Work function, mean nearest-neighbour distance and surface energy computed for films with (100) faces that contain silicon

For 8 films with (100) faces that contain silicon, the table reports the work function, mean nearest-neighbour distance and surface energy, computed at the PBE level in VASP 6.6.1.

```
crystal	crystal structure	film	work function (eV)	mean nearest-neighbour distance (Å)	surface energy (J/m²)
LaSi2(100)	I4_1/amd	4.3 Å	2.9	2.5749	1.02
ZrNiSi2(100)	Pmn2_1	5.8 Å	4.1	2.4522	1.40
PtSi(100)	Pnma	5.7 Å	5.1	2.3865	1.42
Mn2SiGe(100)	P2_1	9.3 Å	4.3	2.3721	1.46
NiIrSi2(100)	Pmn2_1	7.0 Å	4.9	2.3079	1.98
NbMoSi4(100)	Cmmm	6.9 Å	4.1	2.5868	2.03
WMoSi4(100)	C2/m	11.8 Å	4.5	2.5657	2.41
TiNiSi(100)	Pnma	9.2 Å	4.7	2.3801	2.66
```

Across the table, the work function mostly falls as the mean nearest-neighbour distance rises, though not in every case. PtSi(100) and Mn2SiGe(100) run against the tendency: with a mean nearest-neighbour distance of 2.3865 Å against 2.3721 Å, PtSi(100) has the larger mean nearest-neighbour distance, whereas its work function, 5.1 eV against 4.3 eV, is larger.